Gathered in the table are 10 crystals of four elements, together with their density, effective electron mass, minimum direct gap and volume per atom as calculated with VASP 6.6.1 using mBEEF.

| crystal | structure | density (g/cm³) | electron mass (mₑ) | minimum direct gap (eV) | volume per atom (Å³) |
|---|---|---|---|---|---|
| Lu2MgHfO6 | R3 | 8.69 | 0.52 | 5.544 | 12.395 |
| La2MgHfO6 | R3 | 7.35 | 4.09 | 4.969 | 13.024 |
| Sr2NiPtO6 | P-3m1 | 6.57 | 1.42 | 1.349 | 13.270 |
| Ca2NiPtO6 | P-3m1 | 5.77 | 1.28 | 1.483 | 12.369 |
| MgSc2HfO6 | R3 | 5.55 | 2.89 | 5.188 | 11.639 |
| GaAgSnS4 | I-4 | 3.99 | 0.28 | 1.911 | 25.272 |
| Al2GaSbP2 | Imm2 | 3.69 | 0.21 | 1.241 | 23.052 |
| Al2GaP2N | Imm2 | 3.31 | 0.26 | 1.208 | 16.700 |
| LiGaSnS4 | I-4 | 3.20 | 0.51 | 2.820 | 23.974 |
| NaGaSnS4 | I-4 | 3.03 | 0.51 | 2.953 | 26.590 |

On the whole, the density and the volume per atom move in opposite directions: where the density is higher, the volume per atom is usually smaller. One departure from the trend concerns La2MgHfO6 and MgSc2HfO6. Although the density of La2MgHfO6 is higher, at 7.35 g/cm³ compared with 5.55 g/cm³, its volume per atom is larger, 13.024 Å³ against 11.639 Å³. The larger volume per atom of La2MgHfO6 is more than offset by the heavier atoms it contains, with a mean mass of 57.66 u compared with 38.87 u for MgSc2HfO6, and this is why La2MgHfO6 is the denser of the two. Those 5 crystals in the table that contain gallium show a mean density of 3.44 g/cm³, the rest one of 6.79 g/cm³. At one end of the range of densities stands Lu2MgHfO6 with 8.69 g/cm³, at the other NaGaSnS4 with 3.03 g/cm³.

Calculations such as these say nothing about whether all of the crystals can be made, and some remain purely hypothetical.